Elastic constant C33, bulk modulus and density of crystals that contain sulfur

Take 13 crystals that contain sulfur. Their elastic constant C33, bulk modulus and density were worked out with Stillinger-Weber in LAMMPS, and that is what the table shows. The mean atomic mass isn't a result of the calculations. It follows directly from the formula.

```
crystal	C33 (GPa)	mean atomic mass (u)	bulk modulus (GPa)	density (g/cm³)
Cd5Te2Se2S (R3m)	92.3	100.7	48.7	5.7
Hg2SeS (P3m1)	93.5	128.1	59.5	8.0
Zn2SeS (R3m)	150.2	60.4	83.7	4.7
Cd2Hg6Se3S5 (P3m1)	101.6	114.1	61.3	7.3
Zn3TeS2 (I-4m2)	100.4	64.6	89.9	4.7
Cd8Te4Se3S (P3m1)	88.1	104.9	47.8	5.7
Cd3Hg3SeS5 (P3m1)	110.1	98.2	62.8	6.4
CdHg4S5 (I-4m2)	95.5	107.5	67.0	7.1
Zn6Hg2SeS7 (P3m1)	130.0	68.6	83.5	5.3
Cd4HgS5 (I-4m2)	104.7	81.1	62.5	5.4
Hg4TeS3 (P3m1)	94.2	128.3	59.5	7.9
Zn4Cd3Se3S4 (R3m)	131.6	68.9	72.0	4.9
ZnCdHg2S4 (P3m1)	126.0	88.4	76.3	6.2
```

Looking across the table, a higher elastic constant C33 tends to come with a higher bulk modulus. An exception is Zn4Cd3Se3S4: its elastic constant C33 is higher than that of Zn3TeS2 (131.6 GPa against 100.4 GPa), yet its bulk modulus is lower (72.0 GPa against 89.9 GPa). Calculations like these can't show whether every one of these crystals can be made, and some are known only on paper.